## Crystals that contain chlorine: minimum direct gap, elastic constant C11 and shear modulus

This table holds minimum direct gap, elastic constant C11 and shear modulus for 10 crystals that contain chlorine. The values come from GFN1-xTB calculations run in tblite.

| crystal | structure | minimum direct gap (eV) | C11 (GPa) | shear modulus (GPa) |
|---|---|---|---|---|
| Cu4Br3Cl | Pm-3m | 1.774 | 113 | 23.01 |
| AgCl | rock salt | 3.131 | 105 | 8.93 |
| MgAg6Cl8 | Fm-3m | 1.983 | 92 | 12.72 |
| CdAg6Cl8 | Fm-3m | 2.094 | 91 | 11.82 |
| Cu5Cl4F | I4/mmm | 0.707 | 90 | 7.71 |
| ZnAg6Cl8 | Fm-3m | 2.064 | 88 | 12.64 |
| CuCl | zinc blende | 1.755 | 70 | 12.66 |
| CuAgCl2 | R3m | 1.702 | 57 | 7.53 |
| Ag5AuCl6 | R3 | 2.080 | 48 | 5.42 |
| NaAg3Cl4 | P-43m | 3.152 | 33 | 2.95 |

The highest elastic constant C11 in the table belongs to Cu4Br3Cl, at 113 GPa. At the other end is NaAg3Cl4, with 33 GPa. Crystals with a higher elastic constant C11 mostly have a higher shear modulus as well. AgCl and CuCl go against this. The elastic constant C11 is 105 GPa for AgCl and 70 GPa for CuCl, while the shear modulus is 8.93 GPa for AgCl and 12.66 GPa for CuCl, so AgCl has the lower shear modulus despite its higher elastic constant C11.